This table contains 20 crystals of three elements. Their refractive index, static permittivity and elastic constant C33 were computed in VASP 6.6.1 with PBEsol.

\begin{tabular}{lrrr}
\hline
crystal & long-wavelength refractive index & static relative permittivity & C33 (GPa) \\
\hline
LiS3I (P6\_3) & 2.27 & 60 & 28 \\
Na2Be3S4 (P-6m2) & 1.96 & 7 & 41 \\
KHF2 (I4/mcm) & 1.39 & 6 & 49 \\
Ca2AsCl (R-3m) & 2.48 & 15 & 49 \\
HgAl2Se4 (I-4) & 2.73 & 11 & 54 \\
LiGaC (P6\_3/mmc) & 3.36 & 129 & 58 \\
NaYF4 (R-3m) & 1.49 & 10 & 68 \\
BaClF (P4/nmm) & 1.75 & 9 & 68 \\
Li2PdH4 (I4/mmm) & 2.27 & 9 & 69 \\
NaAgCl2 (P4/mmm) & 2.00 & 9 & 70 \\
BeSO4 (I-4) & 1.55 & 4 & 92 \\
SrMgSe2 (R-3m) & 2.48 & 14 & 94 \\
YClO (P4/nmm) & 2.10 & 17 & 95 \\
AlInP2 (P-4m2) & 3.09 & 12 & 107 \\
LiAgCl2 (R-3m) & 1.93 & 6 & 126 \\
AlGa3P4 (P-4m2) & 3.17 & 12 & 133 \\
SrAs2O6 (P-31m) & 1.88 & 10 & 150 \\
LuOF (R-3m) & 1.88 & 13 & 218 \\
Mg3SeO6 (R-3) & 1.87 & 9 & 232 \\
HfSnO4 (P-42\_1m) & 2.14 & 18 & 411 \\
\hline
\end{tabular}

No consistent trend of the refractive index with the elastic constant C33 could be identified in the table.